Shear modulus, mean nearest-neighbour distance and Poisson's ratio of crystals that contain barium

Below are the shear modulus, mean nearest-neighbour distance and Poisson's ratio for 6 crystals that contain barium, calculated with HSE06 as implemented in the unnamed code.

| crystal | structure | shear modulus (GPa) | mean nearest-neighbour distance (Å) | Poisson's ratio |
|---|---|---|---|---|
| BaGeO3 | cubic perovskite | 125.09 | 2.1125 | 0.21 |
| BaSiO3 | cubic perovskite | 140.99 | 2.0436 | 0.23 |
| BaTiO3 | cubic perovskite | 121.69 | 2.1532 | 0.23 |
| BaSnO3 | cubic perovskite | 102.22 | 2.2314 | 0.24 |
| Ba2TiSnO6 | Fm-3m | 109.03 | 2.1619 | 0.24 |
| BaS | rock salt | 25.90 | 3.2041 | 0.25 |

Of all the entries, BaSiO3 shows the highest shear modulus (140.99 GPa) and BaS the lowest (25.90 GPa). Every crystal that ranks higher by shear modulus ranks lower by mean nearest-neighbour distance, with no exception in this table.